### Films with (0001) faces: calculated electron affinity, ionisation energy and minimum direct gap

This table holds the electron affinity, ionisation energy and minimum direct gap that I calculated for 6 films with (0001) faces. The calculations were done with r2SCAN+rVV10 in VASP. The crystal structures were relaxed beforehand with r2SCAN.

```
crystal,crystal structure,film,electron affinity (eV),ionisation energy (eV),minimum direct gap (eV)
BeF2(0001),P3_121,8.7 Å,2.23,10.16,7.95
LaOF(0001),R-3m,20.1 Å,1.37,5.83,4.47
SiO2(0001),P3_221,9.1 Å,4.34,8.70,4.42
Ga2O3(0001),R-3c,6.7 Å,3.62,7.28,3.72
In2O3(0001),R-3c,4.9 Å,4.10,5.71,1.61
Sn3N4(0001),P6_3/m,8.6 Å,5.65,5.94,0.30
```

Crystals with a larger minimum direct gap mostly have a smaller electron affinity. This does not hold for BeF2(0001) and LaOF(0001). Although BeF2(0001) has the larger minimum direct gap (7.95 eV against 4.47 eV), its electron affinity of 2.23 eV is larger than that of LaOF(0001), 1.37 eV.

LaOF(0001) and SiO2(0001) have nearly the same minimum direct gap (4.47 eV and 4.42 eV), but clearly different electron affinities: 1.37 eV and 4.34 eV. The largest minimum direct gap in the table belongs to BeF2(0001) (7.95 eV), the smallest to Sn3N4(0001) (0.30 eV).